Listed below are 8 crystals of space group I-4m2 together with their band gaps, as obtained from calculations with LDA in GPAW. All calculations used structures that had previously been relaxed with PBE. Unlike the other columns, the mean atomic mass is derived from the formula alone and not from the calculations.

```
crystal    band gap (eV)  mean atomic mass (u)
ZrHfSi2O8            4.6                    38
VAlO4                0.5                    24
GeBiSbTe4            0.0                   131
ZrHfO4               3.9                    56
ZnNiPCl              0.0                    48
MgNiPCl              0.0                    37
GeBi2Te4             0.0                   143
HfGeO4               2.7                    53
```

A comparison of group means shows that the 3 crystals that contain hafnium average 3.7 eV in band gap, and the others 0.1 eV. For the crystals considered here, the band gap and the mean atomic mass vary largely independently of each other. Calculations of this kind do not show whether all of these crystals can be made. Some of them exist only on paper.